# Calculated minimum direct gap and effective hole mass for crystals of three elements

The minimum direct gap and effective hole mass of 11 crystals of three elements were calculated with rSCAN in VASP and are gathered in the table that follows. Before these calculations, each structure was relaxed with rev-vdW-DF2. Mean atomic masses are listed for reference. They follow from the formulas rather than from the calculations.

```
crystal,minimum direct gap (eV),mean atomic mass (u),hole mass (mₑ)
AlBN2 (Pmm2),3.27,16,1.671
AlBP2 (Pmm2),1.01,25,0.540
AlBAs2 (Pmm2),0.95,47,0.487
MgSn5O6 (P4mm),1.72,59,1.198
MgSn7O8 (R3m),1.12,61,1.839
GeSn7O8 (Cm),1.84,64,0.989
Ge4Se3S (Pm),0.98,70,0.496
Sn3SeS2 (C2/m),0.33,83,0.116
MoTeSe (P6_3mc),1.31,101,1.083
Pb2SeS (Amm2),1.23,131,0.218
GeBi2Te4 (R3m),0.42,143,0.390
```

The largest effective hole mass in the set belongs to MgSn7O8 (1.839 mₑ), and the smallest belongs to Sn3SeS2 (0.116 mₑ). There is a broad tendency for the minimum direct gap to follow the effective hole mass, so that a larger effective hole mass mostly comes with a larger minimum direct gap.

Not every pair follows it, however. For MgSn7O8 the effective hole mass is 1.839 mₑ and for GeSn7O8 it is 0.989 mₑ, so MgSn7O8 has the larger effective hole mass, but its minimum direct gap of 1.12 eV is smaller than the 1.84 eV found for GeSn7O8. The same pattern is broken again by Ge4Se3S and Pb2SeS. Here Ge4Se3S shows the larger effective hole mass (0.496 mₑ, while Pb2SeS has 0.218 mₑ), and still the minimum direct gap of Ge4Se3S, 0.98 eV, is smaller than the 1.23 eV of Pb2SeS.